Values of volume per atom and density in crystals that contain zinc

Below are 13 crystals that contain zinc with their volume per atom and density, each calculated with rigid-ion Morse using LAMMPS.

```
crystal        structure  volume per atom (Å³)  density (g/cm³)
MgZn7O8             P3m1                  11.7             5.42
Ti3Zn2O8            R-3m                  11.4             4.53
Mg3Zn4O7              Cm                  11.9             4.47
Zn2SiO4           spinel                   9.4             5.64
LiScZn2O4         P4/mmm                  10.7             4.78
ZrTiZn2O6           C2/m                  12.4             4.88
TiMnZnO4            Imma                  11.3             4.88
MgZnSn2O6             Cm                  12.0             5.86
BaZnO2              Cmcm                  15.5             6.29
Zn4Si2GeSnO12         R3                   9.9             5.91
Mg5ZnO6            P-6m2                  11.2             3.49
CaZnO2              Pmmn                  11.4             5.00
Zn2SnO4             Imma                  11.3             6.58
```

- At 6.58 g/cm³, the density of Zn2SnO4 is the highest in the table. The lowest density belongs to Mg5ZnO6, with 3.49 g/cm³.
- No clear pattern connects the volumes per atom in this table with the densities.
- The density of a crystal equals its mean atomic mass divided by its volume per atom. With the mass in u and the volume in Å³, multiplying by 1.6605 gives the density in g/cm³.
- Averaged over the 3 crystals that contain tin, the density is 6.12 g/cm³. The remaining crystals average 4.94 g/cm³.
- With volumes per atom of 11.2 Å³ and 11.4 Å³, Mg5ZnO6 and CaZnO2 are close in volume per atom. Their densities, 3.49 g/cm³ and 5.00 g/cm³, are not.